SIESTA 5.4.2 calculations at the vdW-DF-cx level gave the elastic constant C12, lattice parameter c and mean nearest-neighbour distance of the 7 crystals of the CdI2 type listed here.

```
crystal  C12 (GPa)  c (Å)  mean nearest-neighbour distance (Å)
PtSe2         61.3   5.11                                 2.55
PtTe2         60.4   5.27                                 2.73
ZrS2          28.5   5.73                                 2.56
GeSe2         38.7   5.85                                 2.61
SnSe2         28.6   5.91                                 2.76
HfSe2         25.2   6.08                                 2.67
HfTe2         21.3   6.67                                 2.88
```

Lattice parameter c and elastic constant C12 mostly move in opposite directions here. Compare GeSe2 and ZrS2: the lattice parameter c is 5.85 Å against 5.73 Å, the elastic constant C12 38.7 GPa against 28.5 GPa, so GeSe2 combines a larger lattice parameter c with an elastic constant C12 that is higher.